### Density of states near the Fermi level and Fermi velocity of crystals of three elements

The density of states near the Fermi level and Fermi velocity in the following table were computed in PySCF 2.15.1 with PBEsol, for 11 crystals of three elements. The crystal structures were relaxed beforehand with a different method, PBE. Unlike the other columns, the mean atomic mass was not calculated but taken from the formula.

```
crystal	structure	mean atomic mass (u)	DOS within 0.2 eV of the Fermi level (states/eV per atom)	mean Fermi velocity (×10⁵ m/s)
TaPbSe2	P-6m2	136.52	0.4	4.95
WMoSb2	P-6m2	130.83	0.5	4.97
NiPtRu2	P-6m2	113.98	1.3	2.97
LuGaGe	P-6m2	105.77	0.3	6.47
NdGaGe	P-6m2	95.53	5.4	0.53
NiRu2Mo	P-6m2	89.20	1.4	2.84
Al2CoPt	Heusler	76.99	0.3	6.90
TaNbC2	P-6m2	74.47	0.4	6.26
ZrNbN2	P4/mmm	53.04	0.4	8.44
Cu2NCl	P-4m2	44.14	0.5	3.63
FeCoB2	Amm2	34.10	0.6	2.07
```

Looking down the columns, the crystals with the higher density of states near the Fermi level usually have the lower Fermi velocity. This does not hold for ZrNbN2 and LuGaGe. Although ZrNbN2 has a higher density of states near the Fermi level, 0.4 states/eV per atom against 0.3 states/eV per atom, its Fermi velocity of 8.44 ×10⁵ m/s is higher than the 6.47 ×10⁵ m/s of LuGaGe.